# Work function and surface energy of films with (100) faces that contain tungsten

Here are 10 films with (100) faces that contain tungsten with their work function and surface energy. The values come from PBE calculations run in the unnamed plane-wave code.

| crystal | crystal structure | film | work function (eV) | surface energy (J/m²) |
|---|---|---|---|---|
| W5Mo2(100) | Fmmm | 4.8 Å | 4.17 | 3.744 |
| Pt3W(100) | I4/mmm | 5.9 Å | 5.26 | 2.397 |
| WMoN2(100) | Imm2 | 7.2 Å | 4.43 | 1.854 |
| WMoSi2Ge2(100) | Cmmm | 4.7 Å | 4.62 | 1.750 |
| WO2(100) | rutile | 5.0 Å | 6.18 | 1.682 |
| RuWO4(100) | Cmmm | 10.2 Å | 5.55 | 1.458 |
| TaWO4(100) | P-42_1m | 5.0 Å | 4.99 | 1.327 |
| HfWO4(100) | Pmn2_1 | 7.6 Å | 2.90 | 1.290 |
| WAs2(100) | C2/m | 12.0 Å | 4.62 | 1.101 |
| TiWO4(100) | P-42_1m | 9.6 Å | 5.01 | 0.760 |

WO2(100) has the largest work function in the table at 6.18 eV, and HfWO4(100) the smallest at 2.90 eV. There is no clear trend linking surface energy to work function among these crystals.